**Density and band gap across crystals of three elements**

This table lists the density and band gap of 10 crystals of three elements. We calculate all values with r2SCAN in VASP 6.6.1.

| crystal | structure | density (g/cm³) | band gap (eV) |
|---|---|---|---|
| Mg14AgSb | P-6m2 | 2.718 | 0.0 |
| Rb3AuO | Pm-3m | 4.644 | 0.3 |
| CuInS2 | Aem2 | 4.730 | 0.0 |
| AlGa3Sb4 | P-43m | 5.170 | 0.7 |
| CaCuSb | P6_3/mmc | 5.320 | 0.0 |
| Sr3Ga2O6 | I4/mmm | 5.494 | 1.7 |
| AlIn3N4 | P-43m | 6.272 | 0.9 |
| CdSiO3 | R-3c | 6.788 | 3.3 |
| LaPd3B | Pm-3m | 9.191 | 0.0 |
| CoIrSi | P6_3/mmc | 12.944 | 0.0 |

The density ranges from 2.718 g/cm³ for Mg14AgSb to 12.944 g/cm³ for CoIrSi. Knowing the density of a crystal here tells little about its band gap. The 3 crystals that contain antimony have a mean density of 4.403 g/cm³. The others average 7.152 g/cm³.